Tabulated minimum direct gap and formation energy for crystals that contain strontium

Here we turn to 15 crystals that contain strontium. Their minimum direct gap and formation energy, as listed in the table, come from calculations with PBEsol performed in GPAW 26.7.0. Only the mean atomic mass is independent of the calculations. It is obtained from the formula of each crystal.

| crystal | structure | minimum direct gap (eV) | mean atomic mass (u) | formation energy (eV/atom) |
|---|---|---|---|---|
| Sr3ZrTi2O9 | P-3m1 | 2.431 | 39.59 | -3.2673 |
| Sr3As2 | P-3m1 | 0.738 | 82.54 | -1.0962 |
| KSrH3 | cubic perovskite | 1.650 | 25.95 | 0.0286 |
| Sr2ScNbO6 | Amm2 | 1.667 | 40.91 | -3.1618 |
| Sr2SeSO2 | Cc | 1.123 | 53.04 | -1.7555 |
| SrSnO3 | P4/mbm | 2.303 | 50.87 | -2.3169 |
| BaSrZr2O6 | Cmmm | 3.304 | 50.34 | -3.3653 |
| SrSeO4 | F-43m | 3.008 | 38.43 | -1.4050 |
| SrZrN2 | R-3m | 0.688 | 51.71 | -1.4636 |
| Ba2SrWO6 | R-3 | 3.018 | 64.21 | -2.7976 |
| Sr3GeSe | P3m1 | 0.535 | 82.89 | -0.8601 |
| SrTiO3 | Amm2 | 2.275 | 36.70 | -3.2353 |
| SrCaZr2O6 | Pmm2 | 3.612 | 40.61 | -3.3099 |
| Ba3SrSn4O12 | Pmm2 | 1.287 | 58.32 | -2.2997 |
| Sr2WO5 | C2/m | 2.836 | 54.88 | -2.6448 |

A higher formation energy generally goes along with a smaller minimum direct gap in this table. The tendency is not without exceptions. Thus SrSeO4 has a higher formation energy than Sr2ScNbO6 (-1.4050 eV/atom against -3.1618 eV/atom), yet its minimum direct gap is larger: 3.008 eV compared with 1.667 eV. Of the crystals listed, KSrH3 has the highest formation energy, at 0.0286 eV/atom, and BaSrZr2O6 the lowest, at -3.3653 eV/atom.